### Calculated mean nearest-neighbour distance and minimum direct gap of films with (010) faces

The table below gives the mean nearest-neighbour distance and minimum direct gap of 9 films with (010) faces, which I calculated with PBEsol in VASP.

| crystal | crystal structure | film | mean nearest-neighbour distance (Å) | minimum direct gap (eV) |
|---|---|---|---|---|
| GaIn2As2P(010) | Imm2 | 4.2 Å | 2.4679 | 0.97 |
| Al6Sb3AsP2(010) | Cm | 18.6 Å | 2.4524 | 0.84 |
| AlIn2AsP2(010) | Cm | 10.3 Å | 2.4313 | 1.34 |
| AlGaInP3(010) | Cm | 5.9 Å | 2.3697 | 0.83 |
| Al5As4P(010) | Cm | 4.0 Å | 2.3647 | 2.11 |
| MgZn3SeS3(010) | Cm | 9.7 Å | 2.3167 | 2.52 |
| LaTaO4(010) | Cmc2_1 | 7.3 Å | 2.0179 | 3.20 |
| MgSiN2(010) | Pna2_1 | 6.5 Å | 1.7745 | 3.02 |
| Li4SiGeO6(010) | Cm | 14.2 Å | 1.7494 | 4.24 |

I see a general tendency for the minimum direct gap to decrease as the mean nearest-neighbour distance increases. The tendency does not hold for GaIn2As2P(010) and AlGaInP3(010). Although GaIn2As2P(010) has the larger mean nearest-neighbour distance, 2.4679 Å compared with 2.3697 Å, its minimum direct gap of 0.97 eV is larger than the 0.83 eV of AlGaInP3(010). At the top end of mean nearest-neighbour distance is GaIn2As2P(010) with 2.4679 Å. At the bottom end is Li4SiGeO6(010) with 1.7494 Å.